Tabulated maximum zone-centre phonon frequency without LO shift, lattice parameter b and minimum optical phonon frequency for crystals of space group P2/m that contain sulfur

For 6 crystals of space group P2/m that contain sulfur, the maximum zone-centre phonon frequency without LO shift, lattice parameter b and minimum optical phonon frequency were calculated with LDA in SIESTA 5.4.2, and the results are collected in the following table.

```
crystal    max. phonon at Γ, no LO shift (cm⁻¹)  b (Å)  min. optical phonon at Γ (cm⁻¹)
HfPtS4                                    356.5  3.555                              −98
ZrSnS4                                    331.5  3.614                               45
TiSnSe2S2                                 337.8  3.552                               56
PtSnSe2S2                                 310.1  3.730                               96
PtReS4                                    389.0  3.269                              103
PtSnS4                                    343.1  3.616                              104
```

Among the crystals listed, PtSnSe2S2 has the largest lattice parameter b, at 3.730 Å, whereas the smallest lattice parameter b, 3.269 Å, belongs to PtReS4. As a rule, though not without exceptions, the crystals with the higher maximum zone-centre phonon frequencies without LO shift are those with the smaller lattice parameters b. Comparison of HfPtS4 with TiSnSe2S2 shows a departure from this pattern. The maximum zone-centre phonon frequency without LO shift of HfPtS4 is higher (356.5 cm⁻¹ compared with 337.8 cm⁻¹), whereas its lattice parameter b is larger (3.555 Å compared with 3.552 Å). Where a phonon frequency appears as negative in the table, an imaginary frequency is meant, and the structure is thereby shown not to be stable in this form.